The 11 films that contain barium in the following table are characterised by their electron affinity, ionisation energy and band gap, each value being the result of a calculation with PBE in SIESTA. The crystal structures used here had been relaxed beforehand with PBEsol.

```
crystal	crystal structure	film	electron affinity (eV)	ionisation energy (eV)	band gap (eV)
BaTe(110)	rock salt	19.7 Å	1.86	3.5	1.682
BaSrZn2S2O2(010)	Amm2	3.9 Å	1.47	4.7	3.219
BaLa2ZrO6(001)	P2_1/c	12.0 Å	0.94	3.9	2.970
Ba2LaTaO6(010)	C2/m	12.1 Å	1.75	4.6	2.812
Ba2Bi2Se3O2(010)	C2/m	8.3 Å	2.67	4.2	1.543
BaHfTe3(100)	Pnma	16.1 Å	4.31	5.0	0.717
BaSrPI(11-20)	R3m	6.9 Å	1.56	2.4	0.837
BaP2C(10-10)	R-3m	4.5 Å	2.73	4.1	1.333
BaCSNCl(010)	P2_1/m	4.6 Å	2.08	6.4	4.334
BaZrS3(001)	Pnma	3.5 Å	3.87	4.5	0.595
Ba3In2O6(101)	I4/mmm	4.1 Å	2.81	4.1	1.259
```

- The largest band gap in the table belongs to BaCSNCl(010) and the smallest to BaZrS3(001), the two values being 4.334 eV and 0.595 eV.
- The electron affinity and the band gap tend to run in opposite directions: where the electron affinity is larger, the band gap is mostly smaller.
- Compare Ba2Bi2Se3O2(010) and BaSrPI(11-20). Although the electron affinity of Ba2Bi2Se3O2(010) is larger (2.67 eV against 1.56 eV), its band gap (1.543 eV) is larger than the 0.837 eV of BaSrPI(11-20).